Films with (110) faces: density of states near the Fermi level and work function

Logged here are 9 films with (110) faces with their density of states near the Fermi level and work function, computed at the HISS level using the unnamed code. These runs used structures relaxed previously with r2SCAN.

| crystal | crystal structure | film | DOS within 0.2 eV of the Fermi level (states/eV per atom) | work function (eV) |
|---|---|---|---|---|
| Ti4CO(110) | I4_1md | 9.9 Å | 0.4 | 3.24 |
| Ti2TaBi(110) | P4/mmm | 9.8 Å | 0.4 | 4.28 |
| ZrAg5(110) | P4/mmm | 8.3 Å | 0.5 | 3.83 |
| Sc3AuRu2(110) | P4/mmm | 9.2 Å | 0.5 | 4.02 |
| Ta3WMo2(110) | P4/mmm | 9.0 Å | 0.6 | 4.93 |
| TiAlCu2(110) | Heusler | 4.2 Å | 0.6 | 4.18 |
| V8Au(110) | I4/mmm | 6.3 Å | 0.7 | 4.59 |
| Nb8Au(110) | I4/mmm | 20.5 Å | 0.8 | 4.53 |
| Ta8Co(110) | I4/mmm | 6.8 Å | 0.8 | 5.11 |

The largest work function in the table belongs to Ta8Co(110) (5.11 eV), and the smallest to Ti4CO(110) (3.24 eV). Work function and density of states near the Fermi level broadly go together here: a larger work function usually comes with a higher density of states near the Fermi level. Ti2TaBi(110) goes against this: its work function is larger than that of ZrAg5(110) (4.28 eV against 3.83 eV), yet its density of states near the Fermi level is lower (0.4 states/eV per atom against 0.5 states/eV per atom). Mean work function: 4.77 eV for the 3 crystals that contain tantalum, 4.06 eV for all the others.